The table lists the density of states near the Fermi level and mean nearest-neighbour distance of 7 films that contain iridium. All values were calculated with PBEsol in the unnamed code.

| crystal | crystal structure | film | DOS within 0.2 eV of the Fermi level (states/eV per atom) | mean nearest-neighbour distance (Å) |
|---|---|---|---|---|
| CoIr2Ru(010) | Cm | 6.7 Å | 1.6 | 2.5174 |
| Al13Co6Ni3Pt2Ir6(110) | – | 8 Å, Pt at the surface | 0.7 | 2.4388 |
| Al5Co2NiIr2(110) | P2/m | 5.3 Å | 0.6 | 2.4171 |
| Al13Co6Ni3Ag2Ir6(110) | – | 8 Å, Ag at the surface | 0.6 | 2.4503 |
| IrO2(101) | rutile | 12.9 Å | 0.5 | 1.9329 |
| Al13Co6Ni3Ir6Si2(110) | – | 8 Å, Si at the surface | 0.5 | 2.3828 |
| Ir2Ru5B14(100) | – | 10 Å, Ir at the surface | 0.3 | 1.8956 |

A larger mean nearest-neighbour distance tended to go with a higher density of states near the Fermi level in this table. Al13Co6Ni3Ag2Ir6(110) and Al13Co6Ni3Pt2Ir6(110) did not fit this. The mean nearest-neighbour distance of Al13Co6Ni3Ag2Ir6(110) was larger (2.4503 Å against 2.4388 Å), but its density of states near the Fermi level, 0.6 states/eV per atom, was lower than the 0.7 states/eV per atom of Al13Co6Ni3Pt2Ir6(110). CoIr2Ru(010) came out with the highest density of states near the Fermi level (1.6 states/eV per atom), while Ir2Ru5B14(100) had the lowest (0.3 states/eV per atom).